Calculated transverse speed of sound, shear modulus, bulk modulus and formation energy for crystals of space group R3m that contain carbon

The table lists 6 crystals of space group R3m that contain carbon with their transverse speed of sound, shear modulus, bulk modulus and formation energy. We calculated these values with PBE, using VASP.

```
crystal  transverse speed of sound (km/s)  shear modulus (GPa)  bulk modulus (GPa)  formation energy (eV/atom)
Ga2CS                                 3.3                49.58               74.92                     -0.0540
Si6SnC                                4.2                56.61               91.91                      0.2812
TiVC                                  3.0                44.33              169.50                     -0.5586
Si3SnC4                               5.7               142.74              181.64                      0.1208
WSiC2                                 3.7               115.45              220.55                      0.2774
Ta3C2                                 3.0               134.62              269.60                     -0.5592
```

Ta3C2 has the highest bulk modulus in the table, at 269.60 GPa. Ga2CS has the lowest, at 74.92 GPa. We observe a positive trend between the bulk modulus and the shear modulus. Exceptions may occur. An exception appears for TiVC and Ga2CS. Their bulk moduli are 169.50 GPa and 74.92 GPa, so the bulk modulus of TiVC is higher. Their shear moduli are 44.33 GPa and 49.58 GPa, so the shear modulus of TiVC is lower.